## Exercise: comparing band gaps across crystals that contain scandium

Here are 11 crystals that contain scandium together with their band gaps. These values are calculated, not measured: the method is PBE+U, and the program is GPAW 26.7.0. Before these calculations, the crystal structures had been relaxed with PBEsol. The mean atomic mass is not a result of the calculations. It follows directly from the chemical formula.

| crystal | mean atomic mass (u) | band gap (eV) |
|---|---|---|
| ScCuTeO (Pmm2) | 63 | 0.0 |
| ScAlBi2O6 (R3) | 59 | 2.9 |
| ScInCu2O4 (C2/m) | 44 | 1.4 |
| ScInCu2O4 (P-3m1) | 44 | 1.0 |
| ScGa3Cu4O8 (P-3m1) | 40 | 1.2 |
| ScGaCu2O4 (P-31m) | 38 | 1.9 |
| ScGaCu2O4 (P312) | 38 | 1.9 |
| Sc2NiSnO6 (P-6m2) | 36 | 0.0 |
| ScAlCu2O4 (P-3m1) | 33 | 2.2 |
| ScNiO3 (P4mm) | 30 | 0.0 |
| ScFeO3 (R3m) | 30 | 0.0 |

There is no obvious tendency linking mean atomic mass and band gap among these crystals.